For 10 crystals of three elements I calculated the band gap and effective hole mass with PBE+D3, using CP2K 2026.2. The results are in the table below. Structure relaxation was done earlier with PBEsol, and I kept those structures here.

| crystal | structure | band gap (eV) | hole mass (mₑ) |
|---|---|---|---|
| AlGa4As5 | Imm2 | 0.626 | 0.10 |
| Al2SbP | P-4m2 | 0.628 | 0.24 |
| Al5In2Sb7 | I-4m2 | 0.909 | 0.14 |
| Si2As2O | Cmc2_1 | 1.093 | 0.62 |
| Si2P2O | Cmc2_1 | 1.381 | 0.73 |
| Al5As2P3 | I-4m2 | 1.467 | 0.33 |
| Al3As2P | Cc | 1.483 | 0.28 |
| AlGa2N3 | Cmc2_1 | 2.692 | 0.55 |
| LaAlO3 | Imma | 3.720 | 1.58 |
| Si2N2O | Cmc2_1 | 5.780 | 2.25 |

I see a general tendency for a larger band gap to go with a larger effective hole mass. One exception is Al3As2P: its band gap is larger than that of Si2As2O (1.483 eV against 1.093 eV), yet its effective hole mass is smaller (0.28 mₑ against 0.62 mₑ). A further case is AlGa2N3 compared with Si2P2O. Its band gap is larger (2.692 eV versus 1.381 eV), and still the effective hole mass comes out smaller for AlGa2N3, at 0.55 mₑ against 0.73 mₑ for Si2P2O.